Point defects in crystals that contain cobalt: density of states near the Fermi level, distance to the site's neighbours and change in volume per atom

Please find below the density of states near the Fermi level, distance to the site's neighbours and change in volume per atom of 10 point defects in crystals that contain cobalt, which I calculated with PBEsol in the unnamed plane-wave code.

| crystal | crystal structure | defect | DOS within 0.4 eV of the Fermi level (states/eV per atom) | mean distance to neighbours (Å) | change in volume (%) |
|---|---|---|---|---|---|
| Fe9CoPt2 | P2/m | 5.56% Mn | 0.83 | 2.707 | 0.4 |
| Co3IrRu | Cm | 14.3% Cu | 1.44 | 2.547 | −0.2 |
| CoNiPt2 | Cmmm | 12.5% Fe | 1.25 | 2.642 | 0.2 |
| Ga4FeCo3 | P4/mmm | 6.25% Al | 0.69 | 2.473 | −0.1 |
| MnGaCo2 | Heusler | Ni-doped, cell of 32 atoms | 0.65 | 2.456 | 0.3 |
| Al6CoNiCu2 | P3m1 | Au-doped, cell of 30 atoms | 0.24 | 2.655 | 1.6 |
| Co3Ag3Sb2 | P4mm | 25% Sn | 0.89 | 2.890 | −0.5 |
| Al3CoNi2 | P-3m1 | 8.33% Au | 0.57 | 2.591 | 2.0 |
| CoNiSi4 | P4/nmm | Ga-doped, cell of 48 atoms | 0.21 | 2.555 | 0.5 |
| Ti4Co7Ge6 | Im-3m | Ga-doped, cell of 34 atoms | 0.71 | 2.406 | 0.0 |

The change in volume per atom is largest for Al3CoNi2 with 8.33% Au and smallest for Co3Ag3Sb2 with 25% Sn, at 2.0 % and −0.5 %. There is a general tendency for the density of states near the Fermi level to be lower where the change in volume per atom is larger. This does not hold for Fe9CoPt2 with 5.56% Mn and Ga4FeCo3 with 6.25% Al. The change in volume per atom of Fe9CoPt2 with 5.56% Mn is larger, at 0.4 % against −0.1 %, but its density of states near the Fermi level is higher, at 0.83 states/eV per atom against 0.69 states/eV per atom.